### Crystals of two elements and their mean nearest-neighbour distance and density of states near the Fermi level

We ran r2SCAN+D3(BJ)-ATM+SOC calculations in the unnamed code for 7 crystals of two elements. The table shows the resulting mean nearest-neighbour distance and density of states near the Fermi level. The column with mean atomic mass is not a result of the calculations. It follows directly from the formula.

```
crystal,mean nearest-neighbour distance (Å),mean atomic mass (u),DOS within 0.2 eV of the Fermi level (states/eV per atom)
Nb2Pd (P4/nmm),2.74,97.41,0.78
Au5Pd (R32),2.84,181.88,0.30
Ti2Pd (P4/nmm),2.67,67.38,1.19
AgAu3 (Cmmm),2.89,174.69,0.29
CuAu3 (Cmmm),2.79,163.61,0.29
WC (rock salt),2.18,97.93,0.51
V2Pd (P4/nmm),2.56,69.43,0.85
```

WC has the smallest mean nearest-neighbour distance of all entries. AgAu3 has the largest mean nearest-neighbour distance. Compare the mean atomic mass and mean nearest-neighbour distance columns. Mostly, where the mean atomic mass is higher, the mean nearest-neighbour distance is larger too. Take WC and Ti2Pd. The mean atomic mass of WC is higher (97.93 u vs. 67.38 u), but its mean nearest-neighbour distance is smaller (2.18 Å vs. 2.67 Å). This goes against the trend. For Nb2Pd and WC, the mean atomic mass is close: 97.41 u versus 97.93 u. The mean nearest-neighbour distance is not close: 2.74 Å versus 2.18 Å.